Point defects in crystals that contain platinum: distance to the site's neighbours, density of states near the Fermi level and change in volume per atom

Calculated values of distance to the site's neighbours, density of states near the Fermi level and change in volume per atom are given for 9 point defects in crystals that contain platinum. The calculations used r2SCAN in the unnamed code.

| crystal | crystal structure | defect | mean distance to neighbours (Å) | DOS within 0.4 eV of the Fermi level (states/eV per atom) | change in volume (%) |
|---|---|---|---|---|---|
| Pt3Rh | Cu3Au type | 3.7% Pd | 2.76 | 1.55 | −0.11 |
| Pt5Rh3 | I4/mmm | Zn-doped, cell of 32 atoms | 2.72 | 1.42 | −0.42 |
| Pt | fcc | Mo-doped, cell of 27 atoms | 2.74 | 1.30 | −0.05 |
| Co13Pt3 | P-6m2 | Fe-doped, cell of 48 atoms | 2.54 | 0.80 | −0.71 |
| Ti3PtSi4 | Pm | Mo-doped, cell of 32 atoms | 2.60 | 0.55 | −0.41 |
| CuPt | R-3m | Ag-doped, cell of 32 atoms | 2.70 | 0.46 | 0.38 |
| CoPtO2 | R-3m | P-doped, cell of 28 atoms | 2.06 | 0.35 | 3.44 |
| BaPtSi3 | I4mm | Au-doped, cell of 25 atoms | 2.60 | 0.31 | 1.02 |
| CoPtSiGe | Pmc2_1 | Ni-doped, cell of 32 atoms | 2.56 | 0.25 | 0.18 |

The distance to the site's neighbours of Pt3Rh with 3.7% Pd is the largest in the table, at 2.76 Å, and that of P-doped CoPtO2 the smallest, at 2.06 Å. As a tendency, a higher density of states near the Fermi level goes with a larger distance to the site's neighbours. Compare Fe-doped Co13Pt3 with Au-doped BaPtSi3: the density of states near the Fermi level is 0.80 states/eV per atom against 0.31 states/eV per atom, so higher for Fe-doped Co13Pt3, while the distance to the site's neighbours of Fe-doped Co13Pt3 is smaller, 2.54 Å against 2.60 Å. The mean distance to the site's neighbours is 2.39 Å over the 3 crystals that contain cobalt and 2.69 Å over the remainder.